For 7 crystals of the NiAs type, the lattice parameter a and density of states near the Fermi level were computed at the PBE+rVV10L level in VASP and are listed here. We did not compute the mean atomic mass. It was obtained from the chemical formula.

```
crystal  a (Å)  mean atomic mass (u)  DOS within 0.2 eV of the Fermi level (states/eV per atom)
ZrN      3.186                  52.6                                                       0.27
NbN      2.994                  53.5                                                       0.21
InSe     4.031                  96.9                                                       0.35
TaN      2.964                  97.5                                                       0.17
PdSb     4.124                 114.1                                                       0.45
AgAu     4.201                 152.4                                                       0.28
AuSn     4.377                 157.8                                                       0.33
```

The density of states near the Fermi level ranged from 0.17 states/eV per atom for TaN to 0.45 states/eV per atom for PdSb. There was a general trend in the table for the lattice parameter a to be larger when the density of states near the Fermi level was higher. An exception to this was found in InSe compared with AgAu: 0.35 states/eV per atom against 0.28 states/eV per atom for the density of states near the Fermi level, which is higher for InSe, but 4.031 Å against 4.201 Å for the lattice parameter a, which is smaller for InSe. We saw the same kind of deviation for PdSb and AuSn. Here PdSb showed the higher density of states near the Fermi level (0.45 states/eV per atom, compared with 0.33 states/eV per atom for AuSn), but the lattice parameter a computed for PdSb, 4.124 Å, was smaller than the 4.377 Å computed for AuSn. For the 3 crystals that contain nitrogen, the mean density of states near the Fermi level came to 0.22 states/eV per atom, compared with 0.35 states/eV per atom for the others.